For 9 crystals that contain phosphorus, the volume per atom, Young's modulus and minimum optical phonon frequency were calculated in MACE 0.3.16 with MACE-MPA-0. The results are tabulated here.

| crystal | volume per atom (Å³) | Young's modulus (GPa) | min. optical phonon at Γ (cm⁻¹) |
|---|---|---|---|
| TaNbMo2P4 (Pmm2) | 14.757 | 322.02 | 82.89 |
| Ta2Nb5P7 (C2/m) | 15.893 | 177.85 | -107.85 |
| LuCoCuP2 (I-4m2) | 13.850 | 174.26 | 99.13 |
| Al4GaIn2P7 (Imm2) | 22.314 | 105.19 | 58.21 |
| Lu2BiP (R-3m) | 24.922 | 96.67 | 87.95 |
| Ga3CuP2S2 (P-4m2) | 20.088 | 86.23 | 64.79 |
| Ga3BiSbP (Cm) | 27.210 | 64.20 | 51.09 |
| CdSnP2 (R3m) | 26.504 | 39.79 | 52.15 |
| ZrP2S6 (Fdd2) | 28.451 | 8.89 | 26.10 |

Where the Young's modulus is higher, the volume per atom is usually smaller. TaNbMo2P4 has a higher Young's modulus than LuCoCuP2 (322.02 GPa against 174.26 GPa). Its volume per atom is nevertheless larger: 14.757 Å³ against 13.850 Å³. Phonon frequencies in the table that are negative are imaginary frequencies. Where one appears, the structure is unstable as given.